Consider 7 point defects in crystals that contain nitrogen. For each of them, maximum shift of a host atom and defect formation energy were calculated with SevenNet-0+D3(BJ), using SevenNet 0.13.0, and the results are collected in the table.

\begin{tabular}{lrrrr}
\hline
crystal & crystal structure & defect & max. shift of a host atom (Å) & defect formation energy (eV) \\
\hline
TiBrN & Pmmn & Br vacancy, cell of 23 atoms & 0.185 & 2.37 \\
Li3N & P6/mmm & Li vacancy (6-fold site), cell of 31 atoms & 0.457 & 0.51 \\
Si3Ge3N8 & Pm & N vacancy (site 2 of 8), cell of 27 atoms & 0.255 & 3.12 \\
ScAl5N6 & R3 & N vacancy (site 1 of 4), cell of 23 atoms & 0.124 & 6.10 \\
SrN6 & Fddd & N vacancy (2-fold site), cell of 55 atoms & 0.658 & -0.47 \\
Si4SeN4O & Cm & N interstitial, cell of 31 atoms & 0.579 & 3.38 \\
AlGa2N3 & Imm2 & Al vacancy, cell of 29 atoms & 0.150 & 9.90 \\
\hline
\end{tabular}

As a rule, though not without exceptions, a larger maximum shift of a host atom goes with a lower defect formation energy in this table. The N interstitial in Si4SeN4O runs against this trend. Its maximum shift of a host atom is larger than that of the Br vacancy in TiBrN (0.579 Å against 0.185 Å), yet its defect formation energy is higher (3.38 eV against 2.37 eV).

Defect energies are given for neutral defects, with atoms exchanged with the pure elements.